Below we give the volume per atom, effective hole mass and effective electron mass for 7 crystals that contain sulfur, as calculated with LDA in CP2K. The mean atomic mass column reflects the composition only and is not a result of the calculations.

| crystal | structure | volume per atom (Å³) | mean atomic mass (u) | hole mass (mₑ) | electron mass (mₑ) |
|---|---|---|---|---|---|
| Sb4Se3S3 | Pm | 24.748 | 82.01 | 0.5 | 0.435 |
| MgCd2S3 | P6_3mc | 23.784 | 57.55 | 0.4 | 0.149 |
| ZrSnS4 | P3m1 | 21.431 | 56.36 | 0.7 | 0.493 |
| MoS2 | P6_3/mmc | 16.930 | 53.36 | 0.7 | 0.549 |
| CaZn6CdS8 | P-42m | 20.555 | 50.08 | 0.5 | 0.169 |
| Zr2SN2 | P6_3/mmc | 13.904 | 48.50 | 0.4 | 0.417 |
| CaSO4 | Cmcm | 12.197 | 22.69 | 3.2 | 0.528 |

A larger volume per atom mostly goes with a higher mean atomic mass in this set. Compared with MoS2, CaZn6CdS8 has a larger volume per atom (20.555 Å³ against 16.930 Å³), yet a lower mean atomic mass (50.08 u against 53.36 u), contrary to the trend. The table spans volume per atom values between 12.197 Å³, for CaSO4, and 24.748 Å³, for Sb4Se3S3.